Computed volume per atom and net spin moment per atom for crystals of space group P2/m that contain oxygen

For 9 crystals of space group P2/m that contain oxygen, we calculated the volume per atom and net spin moment per atom with PBEsol, using the unnamed plane-wave code, and the results are collected in the table below.

```
crystal    volume per atom (Å³)  net moment per atom (μB)
MgCoPt2O4                10.507                       0.0
HfVW2O8                  11.325                       0.4
TiV3O8                    9.818                       0.2
MgCo3O4                   8.941                       0.0
MnNi3O4                   9.084                       0.0
HfTiW2O8                 11.297                       0.0
HfTiMo2O8                11.347                       0.3
TiTa3O8                  11.369                       0.1
PrSmO3                   14.244                       1.4
```

Of all the entries, PrSmO3 reaches the largest volume per atom, 14.244 Å³, whereas MgCo3O4 shows the smallest, 8.941 Å³. In general, the volume per atom is larger where the net spin moment per atom is larger, although the trend is not strict. The trend does not hold for HfVW2O8 and TiTa3O8. Although the net spin moment per atom of HfVW2O8, 0.4 μB, is larger than that of TiTa3O8, 0.1 μB, its volume per atom is smaller, at 11.325 Å³ against 11.369 Å³.